**Table of band gap, electron affinity and ionisation energy for sheets that contain germanium**

Listed below are the band gap, electron affinity and ionisation energy of 11 sheets that contain germanium. All values were calculated with rev-vdW-DF2 in VASP 6.6.1.

| crystal | form | band gap (eV) | electron affinity (eV) | ionisation energy (eV) |
|---|---|---|---|---|
| Sc2Ge2Se5 | single layer | 0.9 | 5.1 | 6.03 |
| Ge3Sb2O9 | single layer | 4.0 | 2.5 | 6.52 |
| GeI2 | 2 layers | 2.0 | 4.0 | 5.99 |
| La2GeI2 | 3 layers | 0.4 | 4.6 | 5.01 |
| Ge2Bi2Se5 | 2 layers | 0.4 | 5.0 | 5.47 |
| GeAs | 2 layers | 0.7 | 4.3 | 4.98 |
| Ge2BrN | 2 layers | 1.0 | 4.6 | 5.52 |
| GeC | turned 180°, C over Ge | 1.8 | 3.3 | 5.07 |
| Ge2NCl | 2 layers | 0.9 | 4.8 | 5.70 |
| Ge4TeSe3 | single layer | 1.0 | 3.6 | 4.59 |
| GePbPBr | single layer | 0.8 | 4.6 | 5.39 |

In general, the band gap is smaller for crystals whose electron affinity is larger. One exception is Sc2Ge2Se5, whose electron affinity (5.1 eV) is larger than that of La2GeI2 (4.6 eV) while its band gap (0.9 eV) is larger than that of La2GeI2 (0.4 eV).